### Crystals of space group P-3m1 that contain tin compared by density of states near the Fermi level and density

Using VASP and r2SCAN+rVV10, I worked out the density of states near the Fermi level and density of 9 crystals of space group P-3m1 that contain tin. The results are gathered in the table. Unlike the other values, the mean atomic mass comes straight from the chemical formula.

<table>
<tr><th>crystal</th><th>DOS within 0.2 eV of the Fermi level (states/eV per atom)</th><th>mean atomic mass (u)</th><th>density (g/cm³)</th></tr>
<tr><td>PtSn2</td><td>0.5</td><td>144</td><td>10.477</td></tr>
<tr><td>TiSnTe4</td><td>0.4</td><td>113</td><td>6.188</td></tr>
<tr><td>SnTeSe</td><td>0.4</td><td>108</td><td>6.206</td></tr>
<tr><td>TaSnSe4</td><td>0.4</td><td>103</td><td>7.014</td></tr>
<tr><td>WSnSe2S2</td><td>0.2</td><td>87</td><td>6.616</td></tr>
<tr><td>TaSnSe2S2</td><td>0.3</td><td>87</td><td>6.380</td></tr>
<tr><td>SiSn</td><td>0.2</td><td>73</td><td>4.567</td></tr>
<tr><td>NbSnSe2S2</td><td>0.4</td><td>72</td><td>5.324</td></tr>
<tr><td>GeSnC</td><td>0.1</td><td>68</td><td>6.168</td></tr>
</table>

PtSn2 has the highest density here (10.477 g/cm³), while SiSn sits at the other end with 4.567 g/cm³. I see a general tendency for the mean atomic mass to be higher when the density is higher. It is a tendency, not a law. The rule does not hold for WSnSe2S2 compared with TiSnTe4. Its density is higher (6.616 g/cm³ versus 6.188 g/cm³), but its mean atomic mass is lower (87 u versus 113 u). The lower density of TiSnTe4 compared with WSnSe2S2 comes down to volume alone. Its atoms are heavier, but they also take up more room, 30.28 Å³ per atom against 21.95 Å³. Dividing mean atomic mass by volume per atom gives the density, and the larger volume tips the balance. I find TiSnTe4 and GeSnC close in density (6.188 g/cm³ and 6.168 g/cm³) but well apart in mean atomic mass (113 u and 68 u).